The formation energy, volume per atom and bulk modulus of crystals of space group Pm

Using the unnamed code and the PBE+D3(BJ) method, we computed the formation energy, volume per atom and bulk modulus for 11 crystals of space group Pm, and the table gathers them in one place.

```
crystal       formation energy (eV/atom)  volume per atom (Å³)  bulk modulus (GPa)
SiGe2SnSe4S4                       -0.33                 21.32                  39
Mo4Te3Se5                          -0.51                 21.51                  51
TiSnSe2S2                          -0.79                 22.34                  33
Sn4TeSeS6                          -0.44                 24.23                  29
GaIn3Se3S                          -0.52                 27.25                  29
Bi4Se5S                            -0.41                 27.81                  38
In4Se3S                            -0.51                 28.54                  28
Sc2InBiTe6                         -0.70                 30.33                  35
LaY3Ge2I4                          -1.45                 32.89                  26
In4Te3S                            -0.33                 33.10                  24
La3YGe2I4                          -1.46                 35.30                  25
```

- As a rule of thumb, the bulk modulus runs against the volume per atom here. A crystal whose volume per atom is larger mostly has a bulk modulus that is lower.
- The tendency does not hold everywhere. Compared with Sn4TeSeS6, Sc2InBiTe6 has a larger volume per atom (30.33 Å³ against 24.23 Å³) but a higher bulk modulus (35 GPa against 29 GPa).
- No crystal here exceeds La3YGe2I4 in volume per atom, which reaches 35.30 Å³, and none falls below SiGe2SnSe4S4, at 21.32 Å³.